**Reading a table of formation energy, lattice parameter a and band gap for crystals of space group P4mm**

We calculated the formation energy, lattice parameter a and band gap of 8 crystals of space group P4mm with r2SCAN+D3(BJ), running the calculations in VASP. The table gathers the results. Unlike the other values, the mean atomic mass is simply worked out from the formula of each crystal.

| crystal | mean atomic mass (u) | formation energy (eV/atom) | a (Å) | band gap (eV) |
|---|---|---|---|---|
| MgGeO3 | 29.0 | -2.13 | 3.466 | 2.205 |
| MgTiO3 | 24.0 | -3.04 | 3.685 | 3.415 |
| MgSn5O6 | 59.5 | -1.60 | 3.820 | 0.565 |
| CdSn5O6 | 66.8 | -1.30 | 3.820 | 0.000 |
| MgZrO3 | 32.7 | -3.09 | 3.926 | 2.816 |
| MgHfO3 | 50.2 | -3.19 | 3.953 | 2.604 |
| SrSnO2 | 59.6 | -2.19 | 4.092 | 1.491 |
| In2BiAs | 128.4 | -0.03 | 4.669 | 0.000 |

In MgTiO3 3.415 eV, MgZrO3 2.816 eV, MgHfO3 2.604 eV, a single element is replaced by the next one down its group each time, and the band gap goes down with each replacement. Sort the rows by band gap and the mean atomic mass mostly drops as you go, so a larger band gap usually means a lower mean atomic mass. The trend breaks for MgZrO3 and MgGeO3: MgZrO3 has a larger band gap (2.816 eV, against 2.205 eV for MgGeO3), but the mean atomic mass of MgZrO3 is higher, at 32.7 u against 29.0 u.